Volume per atom, band gap and density of states near the Fermi level of crystals of space group I-4m2

We calculate the volume per atom, band gap and density of states near the Fermi level of 6 crystals of space group I-4m2 with PBE, using ABINIT, and collect the results in the table below.

| crystal | volume per atom (Å³) | band gap (eV) | DOS within 0.2 eV of the Fermi level (states/eV per atom) |
|---|---|---|---|
| HfVO4 | 12.6 | 0.000 | 0.57 |
| PdSi | 15.8 | 0.000 | 0.53 |
| TaSi | 16.9 | 0.000 | 0.54 |
| SiGe | 17.2 | 0.000 | 0.38 |
| SiSn | 22.0 | 0.000 | 0.42 |
| SiPb | 24.7 | 0.000 | 0.50 |

The data show a broad trend in which the volume per atom is smaller where the density of states near the Fermi level is higher. SiPb departs from this trend: its density of states near the Fermi level is higher than that of SiGe (0.50 states/eV per atom against 0.38 states/eV per atom), yet its volume per atom is larger (24.7 Å³ against 17.2 Å³).

With 24.7 Å³, SiPb tops the table in volume per atom, and HfVO4 comes last with 12.6 Å³. In the series SiGe 17.2 Å³, SiSn 22.0 Å³, SiPb 24.7 Å³, where only one element moves down its group, the volume per atom rises at every step.